Table of maximum atomic spin moments for crystals that contain tungsten

The values in this table are maximum atomic spin moments for 12 crystals that contain tungsten, calculated in VASP at the r2SCAN level. The atomic positions and cell shapes were taken from a prior PBE+U relaxation. The average atomic mass is just a consequence of the composition, so it is not an output of the calculations.

| crystal | structure | mean atomic mass (u) | max. spin moment of an atom (μB) |
|---|---|---|---|
| MnWO3F2 | Cmcm | 46.40 | 4.6 |
| KNiW2O8 | P-3m1 | 49.46 | 2.0 |
| MnWP2O8 | P2_1/m | 35.73 | 4.6 |
| RbVWO6 | Ima2 | 46.25 | 0.0 |
| Sr4CoWO8 | Cmmm | 51.52 | 2.7 |
| MnAgW2O8 | C2/c | 54.87 | 3.8 |
| CrWO5 | P4/n | 45.12 | 2.3 |
| MnWO5 | P4/n | 45.54 | 2.9 |
| CsCrW2O8 | Pccm | 56.71 | 2.9 |
| VWO5 | Pnma | 44.97 | 0.7 |
| Cr2WO6 | P4_2/mnm | 42.65 | 2.9 |
| Cs2VW5O18 | Cmmm | 58.61 | 0.8 |

For these crystals, knowing the maximum atomic spin moment does not help much in guessing the mean atomic mass. Averaged over the 3 entries that contain vanadium, the maximum atomic spin moment is 0.5 μB, compared with 3.2 μB for the remaining ones.